### Formation energy, shear modulus and effective electron mass across crystals that contain iodine

Here are 7 crystals that contain iodine. Their formation energy, shear modulus and effective electron mass were calculated with PBEsol in CP2K.

```
crystal  structure  formation energy (eV/atom)  shear modulus (GPa)  electron mass (mₑ)
In3IBr2      P-6m2                      -0.666                  4.4                 0.1
CsKIBr        P4mm                      -1.738                  4.7                 0.4
CsLiI2       P-3m1                      -1.480                  6.4                 0.3
K3IBr2       P-6m2                      -1.785                  6.7                 0.4
K4I3Cl       Pm-3m                      -1.738                  6.8                 0.3
K4ICl3       Pm-3m                      -1.909                  8.6                 0.4
Hg2As3I       C2/c                      -0.134                 18.1                 0.1
```

The shear modulus ranges from 4.4 GPa for In3IBr2 to 18.1 GPa for Hg2As3I. Sorting by the shear modulus does not sort the formation energy in any clear way.